# Density and mean nearest-neighbour distance of crystals of space group Fd-3m that contain copper

The table lists the density and mean nearest-neighbour distance of 8 crystals of space group Fd-3m that contain copper, calculated with PBEsol in VASP. Mean atomic mass follows from the formula alone and is not a result of the calculations.

```
crystal   density (g/cm³)  mean atomic mass (u)  mean nearest-neighbour distance (Å)
CoCu                  9.4                  61.2                               2.4862
Cu                    8.8                  63.5                               2.4724
ZnCu                  8.6                  64.5                               2.5252
Zr3ZnCu2              7.6                  77.7                               2.6824
CuReO4                6.6                  52.3                               1.7938
Cu3O4                 6.1                  36.4                               1.9297
AlCu                  5.6                  45.3                               2.5937
Cu3S4                 4.7                  45.6                               2.2475
```

Density and mean atomic mass mostly change together, with higher densities going along with higher mean atomic masses. Compare CoCu and Zr3ZnCu2. With 9.4 g/cm³, the density of CoCu is higher than the 7.6 g/cm³ of Zr3ZnCu2, yet its mean atomic mass, 61.2 u, is lower than 77.7 u. The lower density of Zr3ZnCu2 comes from the room its atoms take up. Each occupies 16.914 Å³ on average, against 10.866 Å³ in CoCu. This more than offsets the heavier atoms of Zr3ZnCu2, because density is mean atomic mass over volume per atom.